This page collects calculated values of change in volume per atom, maximum atomic spin moment and maximum gap near the Fermi level for 11 point defects in crystals that contain aluminium. All calculations were carried out in VASP 6.6.1 with r2SCAN.

```
crystal,crystal structure,defect,change in volume (%),max. spin moment of an atom (μB),max. gap near the Fermi level (eV)
AlF3,R-3c,"O-doped, cell of 32 atoms",0.2,0.74,5.46
YAlO3,R32,"Ca-doped, cell of 40 atoms",-0.2,0.06,4.79
LaAlO3,Cmcm,"Zn-doped, cell of 30 atoms",0.4,0.20,4.29
Sr3AlO4F,I4/mcm,"Cd-doped, cell of 36 atoms",3.4,0.20,3.87
AlBN2,R3m,"Zn-doped, cell of 28 atoms",0.6,0.14,3.53
AlTlF4,P4/mmm,12.5% O,-1.6,0.64,3.01
RbKAl2Ge2O8,P3,4.17% H,1.4,0.30,3.00
AlHO2,Pa-3,"P-doped, cell of 32 atoms",13.6,0.37,2.36
Al2O3,R-3c,"Te-doped, cell of 40 atoms",4.5,0.48,1.73
AlN,zinc blende,"Si-doped, cell of 32 atoms",5.6,0.21,1.53
AlCuO2,R-3m,"Au-doped, cell of 28 atoms",5.4,0.80,1.11
```

Crystals with a larger maximum gap near the Fermi level tend to have a smaller change in volume per atom, although the trend is not without exceptions. Zn-doped LaAlO3 and AlTlF4 with 12.5% O run counter to this tendency. Zn-doped LaAlO3 has the larger maximum gap near the Fermi level of the two, 4.29 eV against 3.01 eV, but a larger change in volume per atom, 0.4 % against -1.6 %. Another exception concerns P-doped AlHO2 and Au-doped AlCuO2. Although the maximum gap near the Fermi level of P-doped AlHO2 (2.36 eV) is larger than that of Au-doped AlCuO2 (1.11 eV), the change in volume per atom of P-doped AlHO2 (13.6 %) is larger than that of Au-doped AlCuO2 (5.4 %). The changes in volume per atom range from -1.6 % for AlTlF4 with 12.5% O to 13.6 % for P-doped AlHO2.